This screening covers 13 films that contain chlorine. For each crystal, the band gap, electron affinity and surface energy were computed at the PBEsol level using the unnamed code.

| crystal | crystal structure | film | band gap (eV) | electron affinity (eV) | surface energy (J/m²) |
|---|---|---|---|---|---|
| Li2BrCl(11-20) | P3m1 | 4.0 Å | 5.543 | 1.93 | 0.2 |
| KClO3(11-20) | R3m | 8.6 Å | 5.301 | 1.14 | 0.1 |
| NaLiCl2(11-20) | R-3m | 5.6 Å | 4.372 | 1.80 | 0.4 |
| Cs3Rb3IBr2Cl3(100) | Cmm2 | 8.7 Å | 3.690 | 1.37 | 0.2 |
| Li2HCl(11-20) | R-3m | 15.0 Å | 3.667 | 1.78 | 0.3 |
| Cs2TeCl6(111) | Fm-3m | 12.1 Å | 2.655 | 3.42 | 0.1 |
| Na3LiAgBr2Cl3(100) | Imm2 | 7.9 Å | 2.405 | 3.13 | 0.3 |
| CuCl(110) | zinc blende | 7.5 Å | 1.468 | 3.80 | 0.0 |
| Zn6As3BrCl2(10-10) | P31m | 6.2 Å | 1.447 | 3.95 | 0.2 |
| LiAgCl2(10-10) | R-3m | 6.4 Å | 1.287 | 4.63 | 0.3 |
| CsNiCl3(11-20) | P6_3/mmc | 7.1 Å | 1.011 | 4.31 | 0.2 |
| AgCl(110) | rock salt | 21.2 Å | 0.773 | 4.68 | 0.4 |
| Ca2NCl(11-20) | R-3m | 5.4 Å | 0.668 | 2.13 | 1.1 |

There is an inverse tendency between band gap and electron affinity. Crystals with a larger band gap mostly show a smaller electron affinity. Compare Zn6As3BrCl2(10-10) with Ca2NCl(11-20). The band gap is 1.447 eV for Zn6As3BrCl2(10-10) and 0.668 eV for Ca2NCl(11-20). The electron affinity, however, is 3.95 eV for Zn6As3BrCl2(10-10) and 2.13 eV for Ca2NCl(11-20), so that of Zn6As3BrCl2(10-10) is larger. Of all crystals listed, Li2BrCl(11-20) has the largest band gap (5.543 eV). Ca2NCl(11-20) has the smallest band gap (0.668 eV). 3 crystals in the table contain silver. Their mean band gap is 1.488 eV. The remaining crystals average 2.982 eV.